### Crystals of space group P-3m1: calculated heat capacity at 300 K, c-axis thermal expansion coefficient at 300 K, elastic constant C12 and Poisson's ratio

Using PET-OMAD-S within UPET, we calculated the heat capacity at 300 K, c-axis thermal expansion coefficient at 300 K, elastic constant C12 and Poisson's ratio of 10 crystals of space group P-3m1. The results are collected in the table.

\begin{tabular}{lrrrr}
\hline
crystal & isobaric heat capacity at 300 K (J/(K·mol of atoms)) & c-axis thermal expansion coefficient at 300 K (×10⁻⁶/K) & C12 (GPa) & Poisson's ratio \\
\hline
CuPtSb2 & 24.9 & 4.6 & 77 & 0.348 \\
CdPb2S3 & 25.0 & 62.2 & 47 & 0.334 \\
Bi2SO2 & 23.6 & 12.4 & 80 & 0.324 \\
Pb3Te2S & 26.2 & 126.7 & 24 & 0.315 \\
BaCd2As2 & 25.0 & 27.3 & 28 & 0.267 \\
CaZn2As2 & 24.3 & 29.0 & 38 & 0.262 \\
ScIn2N3 & 21.0 & 9.9 & 112 & 0.262 \\
HfMoC2 & 19.9 & 1.9 & 115 & 0.260 \\
Ti2TaC2N & 18.0 & 3.6 & 147 & 0.235 \\
ZrHf2C3 & 19.2 & 4.1 & 112 & 0.221 \\
\hline
\end{tabular}

With some exceptions, the crystals with a higher heat capacity at 300 K also show a higher Poisson's ratio. A counterexample is given by Pb3Te2S and CuPtSb2. With a heat capacity at 300 K of 26.2 J/(K·mol of atoms), Pb3Te2S exceeds CuPtSb2 (24.9 J/(K·mol of atoms)) in this respect, but its Poisson's ratio, 0.315, is lower than the 0.348 found for CuPtSb2. The Poisson's ratio ranges from 0.221 for ZrHf2C3 to 0.348 for CuPtSb2. The mean Poisson's ratio is 0.239 for the 3 crystals that contain carbon and 0.302 for all others. The heat capacity at 300 K of CuPtSb2 (24.9 J/(K·mol of atoms)) is close to that of BaCd2As2 (25.0 J/(K·mol of atoms)), whereas their Poisson's ratio values, 0.348 and 0.267, are distinctly different.